The following Debye temperature, elastic constant C13, formation energy and elastic constant C33 of 9 crystals that contain nitrogen were calculated with SIESTA 5.4.2 at the revPBE level.

| crystal | structure | elastic Debye temperature (K) | C13 (GPa) | formation energy (eV/atom) | C33 (GPa) |
|---|---|---|---|---|---|
| YSc2N3 | P-3m1 | 739.0 | 73.8 | -1.8813 | 369.95 |
| YAlN2 | P3m1 | 449.7 | 99.8 | -1.2769 | 205.44 |
| YIn2N3 | P-3m1 | 464.5 | 70.1 | -0.4174 | 279.60 |
| AlMoN2 | P-3m1 | 848.4 | 122.4 | -0.7148 | 693.93 |
| TiMoN2 | P-3m1 | 823.8 | 160.7 | -1.0345 | 726.02 |
| Al3P2N | P3m1 | 567.7 | 48.9 | -0.6132 | 217.39 |
| ScInN2 | P-4m2 | 395.9 | 104.2 | -0.8056 | 151.63 |
| ZrHfN2 | P4/mmm | 541.7 | 108.2 | -1.7996 | 514.48 |
| InBN2 | P-4m2 | 625.9 | 129.9 | 0.0404 | 378.31 |

The elastic constant C33 tends to follow the Debye temperature: a higher Debye temperature usually comes with a higher elastic constant C33. YSc2N3 and ZrHfN2 go against this tendency: YSc2N3 has the higher Debye temperature (739.0 K against 541.7 K), yet its elastic constant C33 is lower (369.95 GPa against 514.48 GPa). The 3 crystals that contain indium have a mean Debye temperature of 495.4 K, the others one of 661.7 K.